For 14 crystals with the cubic perovskite structure that contain fluorine I calculated the refractive index and lattice parameter a with PBE, using Quantum ESPRESSO 7.5, and the following table sets out the results.

```
crystal  long-wavelength refractive index  a (Å)
CaLiF3                              1.555   3.76
MgAgF3                              1.659   3.99
BaLiF3                              1.606   4.04
KMgF3                               1.437   4.05
RbMgF3                              1.479   4.13
RbZnF3                              1.577   4.19
CsMgF3                              1.558   4.25
KCdF3                               1.518   4.47
KCaF3                               1.423   4.47
RbCdF3                              1.550   4.50
CsCdF3                              1.616   4.55
CsCaF3                              1.521   4.58
CsHgF3                              1.807   4.67
CsSrF3                              1.484   4.82
```

I can make out no clear relation between lattice parameter a and refractive index in this table. I find a rise in refractive index at each step of KCdF3 1.518, RbCdF3 1.550, CsCdF3 1.616, where one element is replaced by the one below it in the group.